Calculated Young's modulus, transverse speed of sound and mean nearest-neighbour distance for crystals of three elements

This memo covers 17 crystals of three elements. For each one the table gives the Young's modulus, transverse speed of sound and mean nearest-neighbour distance, calculated with GFN1-xTB in tblite.

```json
[
  {"crystal": "AlB4N5", "structure": "R3m", "Young's modulus (GPa)": 510.19, "transverse speed of sound (km/s)": 7.927, "mean nearest-neighbour distance (Å)": 1.584},
  {"crystal": "Si5SnN8", "structure": "Pm", "Young's modulus (GPa)": 188.89, "transverse speed of sound (km/s)": 4.392, "mean nearest-neighbour distance (Å)": 1.766},
  {"crystal": "Si4SnC5", "structure": "I-4", "Young's modulus (GPa)": 298.89, "transverse speed of sound (km/s)": 5.370, "mean nearest-neighbour distance (Å)": 1.930},
  {"crystal": "Ti3CN2", "structure": "Cmcm", "Young's modulus (GPa)": 308.70, "transverse speed of sound (km/s)": 4.709, "mean nearest-neighbour distance (Å)": 2.089},
  {"crystal": "Si10GeSn", "structure": "Cm", "Young's modulus (GPa)": 108.38, "transverse speed of sound (km/s)": 3.847, "mean nearest-neighbour distance (Å)": 2.420},
  {"crystal": "AlInP2", "structure": "Cm", "Young's modulus (GPa)": 79.62, "transverse speed of sound (km/s)": 2.920, "mean nearest-neighbour distance (Å)": 2.424},
  {"crystal": "AlGa2As3", "structure": "C222", "Young's modulus (GPa)": 74.08, "transverse speed of sound (km/s)": 2.480, "mean nearest-neighbour distance (Å)": 2.447},
  {"crystal": "Ga3AsP2", "structure": "P3m1", "Young's modulus (GPa)": 90.67, "transverse speed of sound (km/s)": 2.929, "mean nearest-neighbour distance (Å)": 2.448},
  {"crystal": "Ga2InP3", "structure": "P6_3mc", "Young's modulus (GPa)": 90.50, "transverse speed of sound (km/s)": 2.925, "mean nearest-neighbour distance (Å)": 2.449},
  {"crystal": "AlGa5As6", "structure": "R3", "Young's modulus (GPa)": 74.62, "transverse speed of sound (km/s)": 2.458, "mean nearest-neighbour distance (Å)": 2.465},
  {"crystal": "Si2Ge3Sn", "structure": "Cmc2_1", "Young's modulus (GPa)": 86.01, "transverse speed of sound (km/s)": 2.744, "mean nearest-neighbour distance (Å)": 2.470},
  {"crystal": "SiGe3Sn2", "structure": "Cmc2_1", "Young's modulus (GPa)": 71.77, "transverse speed of sound (km/s)": 2.296, "mean nearest-neighbour distance (Å)": 2.491},
  {"crystal": "SiGeSn2", "structure": "Imm2", "Young's modulus (GPa)": 58.84, "transverse speed of sound (km/s)": 2.078, "mean nearest-neighbour distance (Å)": 2.501},
  {"crystal": "HfW3Se8", "structure": "P1", "Young's modulus (GPa)": 60.48, "transverse speed of sound (km/s)": 1.607, "mean nearest-neighbour distance (Å)": 2.539},
  {"crystal": "In4AsP3", "structure": "Pm", "Young's modulus (GPa)": 60.14, "transverse speed of sound (km/s)": 2.153, "mean nearest-neighbour distance (Å)": 2.588},
  {"crystal": "In8As5P3", "structure": "Amm2", "Young's modulus (GPa)": 47.81, "transverse speed of sound (km/s)": 1.830, "mean nearest-neighbour distance (Å)": 2.597},
  {"crystal": "Si4Ge3Sn", "structure": "Pm-3m", "Young's modulus (GPa)": 111.23, "transverse speed of sound (km/s)": 2.909, "mean nearest-neighbour distance (Å)": 2.661}
]
```

No crystal in the table exceeds Si4Ge3Sn in mean nearest-neighbour distance (2.661 Å), and none falls below AlB4N5 (1.584 Å). Sorting the table by transverse speed of sound puts most crystals in roughly the reverse order by mean nearest-neighbour distance, so a higher transverse speed of sound usually means a smaller mean nearest-neighbour distance.

I find that Si4Ge3Sn and SiGe3Sn2 break the tendency. Si4Ge3Sn has the higher transverse speed of sound (2.909 km/s to 2.296 km/s), while its mean nearest-neighbour distance, 2.661 Å, is larger than that of SiGe3Sn2, 2.491 Å. The same happens with Ga3AsP2 and AlInP2. Although Ga3AsP2 has the higher transverse speed of sound (2.929 km/s versus 2.920 km/s), its mean nearest-neighbour distance is larger: 2.448 Å against 2.424 Å for AlInP2.